Mean nearest-neighbour distance and surface energy of films with (100) faces

For 7 films with (100) faces, the mean nearest-neighbour distance and surface energy listed here come from calculations with PBEsol, carried out in CP2K 2026.2.

```
crystal        crystal structure    film  mean nearest-neighbour distance (Å)  surface energy (J/m²)
RuB2(100)                   Pmmn   7.1 Å                                1.888                   2.99
RuWO4(100)                  Cmmm  10.2 Å                                1.913                   1.77
Cu3Ge(100)                  Pmmn   4.2 Å                                2.566                   1.18
La2InNi2(100)             P4/mbm   3.8 Å                                2.537                   1.12
CuAg2Sn(100)                Pmmn   6.9 Å                                2.813                   0.86
LiAlBr4(100)                Cmmm   4.2 Å                                2.559                   0.79
Al3In(100)                I4/mmm  10.5 Å                                2.952                   0.77
```

At one end of the range stands Al3In(100), whose mean nearest-neighbour distance of 2.952 Å is the largest here. At the other end is RuB2(100), with 1.888 Å. In most cases, the crystals with the higher surface energy turn out to be the ones with the smaller mean nearest-neighbour distance. Not every crystal follows suit. Although Cu3Ge(100) exceeds La2InNi2(100) in surface energy, with 1.18 J/m² against 1.12 J/m², its mean nearest-neighbour distance of 2.566 Å is larger than that of La2InNi2(100), which is 2.537 Å.